# Calculated densities of states near the Fermi level for crystals of three elements

For 14 crystals of three elements, the densities of states near the Fermi level given here were computed at the r2SCAN+D3(BJ) level using VASP. Structural relaxation was carried out beforehand with PBEsol, and the resulting structures were used without further change. Unlike the other columns, the mean atomic mass is obtained from the formula rather than from the calculations.

| crystal | DOS within 0.2 eV of the Fermi level (states/eV per atom) | mean atomic mass (u) |
|---|---|---|
| Ba3NaN (P6_3/mmc) | 0.656 | 89.8 |
| Cd3Te2S (P-3m1) | 0.205 | 104.1 |
| Sm2TeS2 (P-3m1) | 1.880 | 98.5 |
| Hg3Te2S (P-3m1) | 0.438 | 148.2 |
| In2TeS2 (I4/mmm) | 0.739 | 84.3 |
| In2Ag3Au (P-6m2) | 0.217 | 125.0 |
| LiAg2H6 (P321) | 0.112 | 25.4 |
| SrZn2N2 (P2/m) | 0.176 | 49.3 |
| GePb2C (R3m) | 0.219 | 124.8 |
| AlInO2 (R-3m) | 0.099 | 43.4 |
| GeSn4C (Imm2) | 0.246 | 93.2 |
| In4Sb3N (P-4m2) | 0.145 | 104.8 |
| NaSn2As2 (R-3m) | 0.291 | 82.1 |
| In2SbP (R3m) | 0.023 | 95.6 |

Among the crystals listed, Sm2TeS2 has the highest density of states near the Fermi level, at 1.880 states/eV per atom, while In2SbP has the lowest, at 0.023 states/eV per atom. Comparing the density of states near the Fermi level with the mean atomic mass across the table reveals no consistent pattern. For the 4 entries that contain sulfur, the density of states near the Fermi level averages 0.816 states/eV per atom. The corresponding mean for the other entries is 0.218 states/eV per atom.